# Crystals that contain tellurium: mean nearest-neighbour distance, Young's modulus and transverse speed of sound

The following values of mean nearest-neighbour distance, Young's modulus and transverse speed of sound were calculated for 20 crystals that contain tellurium with Stillinger-Weber, using LAMMPS 22 Jul 2025.

```
crystal              mean nearest-neighbour distance (Å)  Young's modulus (GPa)  transverse speed of sound (km/s)
CdHg5Te6 (P31m)                                     2.80                     41                              1.41
ZnHg3Te4 (P-4m2)                                    2.74                     42                              1.43
Hg6Te2Se3S (P3m1)                                   2.64                     45                              1.43
CdHg6Te4Se3 (R3m)                                   2.70                     45                              1.46
Zn2Cd3HgTe6 (Cm)                                    2.71                     51                              1.77
Cd3HgTe3Se (Cm)                                     2.72                     53                              1.77
Zn3HgTe3S (Pmm2)                                    2.53                     57                              1.85
ZnCd2Te3 (Pm)                                       2.71                     53                              1.87
Cd8Te7Se (Pmm2)                                     2.76                     54                              1.89
Zn2CdHg3Te3S3 (Cm)                                  2.50                     64                              1.89
Zn5HgTe5S (Cm)                                      2.57                     61                              1.95
Zn3Cd3Te5Se (P3m1)                                  2.65                     58                              1.95
Cd3HgTe2S2 (Cm)                                     2.61                     62                              1.97
Zn6CdTe5Se2 (R3m)                                   2.57                     64                              2.08
Zn2TeSe (Pmc2_1)                                    2.51                     83                              2.41
Zn2TeSe (Pmn2_1)                                    2.51                     85                              2.42
Zn4TeSe3 (P3m1)                                     2.48                     84                              2.44
Zn6Te3Se2S (Pm)                                     2.48                     86                              2.48
Zn2Cd2TeSeS2 (Amm2)                                 2.47                     86                              2.53
Zn5CdTeSe3S2 (Cm)                                   2.44                     92                              2.62
```

The mean nearest-neighbour distance ranges from 2.44 Å for Zn5CdTeSe3S2 to 2.80 Å for CdHg5Te6. The Young's modulus is mostly lower where the mean nearest-neighbour distance is larger, though not in every case. Cd8Te7Se and Hg6Te2Se3S run against this tendency: Cd8Te7Se has the larger mean nearest-neighbour distance (2.76 Å against 2.64 Å), yet its Young's modulus is higher (54 GPa against 45 GPa). The tendency also fails for Cd3HgTe3Se relative to CdHg6Te4Se3. With a larger mean nearest-neighbour distance of 2.72 Å compared with 2.70 Å, Cd3HgTe3Se nevertheless shows a higher Young's modulus, 53 GPa against 45 GPa. Zn2CdHg3Te3S3 and Zn2TeSe (Pmn2_1) have nearly the same mean nearest-neighbour distance (2.50 Å and 2.51 Å), but their Young's modulus differs clearly: 64 GPa against 85 GPa.